Point defects in crystals that contain lithium: calculated maximum shift of a host atom, density of states near the Fermi level and outward shift of the neighbours

We calculate the maximum shift of a host atom, density of states near the Fermi level and outward shift of the neighbours of 9 point defects in crystals that contain lithium with PBEsol in Quantum ESPRESSO, and the table below gives the results.

```
crystal     crystal structure                                             defect  max. shift of a host atom (Å)  DOS within 0.4 eV of the Fermi level (states/eV per atom)  mean outward shift of neighbours (Å)
Li3Au                   Fm-3m                       Au vacancy, cell of 31 atoms                           0.19                                                       0.35                                   0.0
LiIn2Pt               Heusler                       In vacancy, cell of 31 atoms                           1.03                                                       0.29                                  -0.5
LiMgSb           half-Heusler                       Li vacancy, cell of 23 atoms                           0.51                                                       0.28                                  -0.2
LiTi2O4                spinel                       Li vacancy, cell of 27 atoms                           0.05                                                       0.29                                   0.0
LiAl2Pt               Heusler                Al-on-Pt antisite, cell of 32 atoms                           0.09                                                       0.20                                   0.1
LiSc2Co               Heusler                       Sc vacancy, cell of 31 atoms                           0.99                                                       0.75                                  -0.4
Li4ZnRh2Pb                R3m  Zn-on-Li antisite (site 4 of 4), cell of 32 atoms                           0.22                                                       0.36                                   0.0
Li2AuGe                 F-43m                       Au vacancy, cell of 31 atoms                           0.23                                                       0.27                                  -0.1
Ba2LiOsO6               Fm-3m                Li-on-Os antisite, cell of 40 atoms                           0.22                                                       0.45                                   0.2
```

The density of states near the Fermi level ranges from 0.20 states/eV per atom for the Al-on-Pt antisite in LiAl2Pt to 0.75 states/eV per atom for the Sc vacancy in LiSc2Co. We find no clear link between density of states near the Fermi level and maximum shift of a host atom here.